## Point defects in crystals that contain arsenic and their calculated distance to the site's neighbours and change in volume per atom

Each row is one of 19 point defects in crystals that contain arsenic, and the columns give the distance to the site's neighbours and change in volume per atom. The numbers are calculated, using PBE as implemented in CP2K 2026.2.

```
crystal,crystal structure,defect,mean distance to neighbours (Å),change in volume (%)
In4SbAs3,Amm2,16.7% Sn,2.816,2.846
SnAs,rock salt,12.5% Sb,3.003,2.732
NbAs2,C2/m,12.5% Si,2.678,-1.192
BAs,zinc blende,"Ge-doped, cell of 32 atoms",2.095,0.021
TaNbAsP,Cm,25% Si,2.579,0.803
K2NiAs2,C2/c,"Pd-doped, cell of 30 atoms",2.548,1.314
NiIrAs,P4/nmm,12.5% Cu,2.636,0.755
Ca2AsCl,P3m1,"Sc-doped, +1.5% biaxial strain in the (0001) plane, cell of 36 atoms",2.866,-0.549
B2SbAs,P-4m2,"Se-doped, cell of 32 atoms",2.216,0.488
PtAs,NiAs type,6.25% Ge,2.623,-0.215
GaInAs2,P-4m2,"25% Ge, +1.5% biaxial strain in the (001) plane",2.583,1.092
ZnSnAsP,Pmm2,25% Si,2.514,-0.654
RuAs2,Pnnm,"Si-doped, cell of 24 atoms",2.468,-0.421
BaAgAs,P6_3/mmc,"Zn-doped, cell of 24 atoms",2.601,-0.216
AlAs,rock salt,12.5% Zn,2.677,0.302
VBi2AsO8,I-4,"Si-doped, cell of 24 atoms",2.374,1.600
In6AsP5,Cm,"Se-doped, cell of 24 atoms",2.771,2.574
AlIn4As5,R3m,8.33% Cd,2.651,-0.129
Al4SbAs3,Pmm2,"Se-doped, cell of 32 atoms",2.587,-1.455
```

- Knowing the change in volume per atom of a crystal here doesn't let you guess its distance to the site's neighbours. There is no clear pattern between them.
- If you scan the change in volume per atom column, the top value belongs to In4SbAs3 with 16.7% Sn with 2.846 % and the bottom value to Se-doped Al4SbAs3 with −1.455 %.
- Group the crystals into those that contain indium, 4 of them, and the others. The mean change in volume per atom is 1.596 % for the first group and 0.221 % for the second.